The table gives defect formation energy and outward shift of the neighbours of 12 yttrium vacancies. These are calculated values, obtained with PBEsol in VASP 6.6.1.

| crystal | crystal structure | defect | defect formation energy (eV) | mean outward shift of neighbours (Å) |
|---|---|---|---|---|
| YScFe4 | F-43m | Y vacancy, cell of 23 atoms | 3.1 | −0.076 |
| YSe | rock salt | Y vacancy, cell of 31 atoms | −2.8 | −0.059 |
| YAl2GaN4 | P-42m | Y vacancy, cell of 31 atoms | 8.0 | 0.003 |
| YNiBi | I-4m2 | Y vacancy, +2% biaxial strain in the (001) plane, cell of 23 atoms | 4.0 | 0.019 |
| YC2 | I4/mmm | Y vacancy, cell of 23 atoms | 4.7 | 0.047 |
| Y2PCl3 | P4/mmm | Y vacancy, cell of 23 atoms | 5.4 | 0.062 |
| YSc2InN4 | I-4m2 | Y vacancy, cell of 31 atoms | 9.0 | 0.074 |
| YNbO4 | P2/c | Y vacancy, cell of 23 atoms | 14.8 | 0.166 |
| Y2ScAlO6 | R-3 | Y vacancy, cell of 39 atoms | 12.3 | 0.223 |
| Y2O3 | Ia-3 | Y vacancy (site 1 of 2), cell of 39 atoms | 14.2 | 0.241 |
| Y2TaNbO8 | P2 | Y vacancy (site 2 of 2), cell of 23 atoms | 13.7 | 0.250 |
| Y2GaN3 | P3m1 | Y vacancy (site 1 of 4), cell of 35 atoms | 9.9 | 0.427 |

The Y vacancy in YNbO4 has the highest defect formation energy in the table, at 14.8 eV. The Y vacancy in YSe has the lowest, at −2.8 eV. Sorting by outward shift of the neighbours roughly sorts by defect formation energy too. A larger outward shift of the neighbours mostly means a higher defect formation energy. The trend fails for the Y vacancy in Y2GaN3 and the Y vacancy in YNbO4. Of the two, the Y vacancy in Y2GaN3 has the larger outward shift of the neighbours, at 0.427 Å against 0.166 Å. Yet its defect formation energy of 9.9 eV is lower than the 14.8 eV of the Y vacancy in YNbO4. The same kind of exception occurs for the Y vacancy in YC2 and the Y vacancy in YAl2GaN4. The Y vacancy in YC2 has the larger outward shift of the neighbours, 0.047 Å compared with 0.003 Å. Its defect formation energy, however, is lower, 4.7 eV compared with 8.0 eV. Grouped by whether they contain oxygen: mean defect formation energy is 13.8 eV for the 4 that do and 5.2 eV for those that do not. Defects are taken as neutral, and atoms are exchanged with the pure elements in the energies given.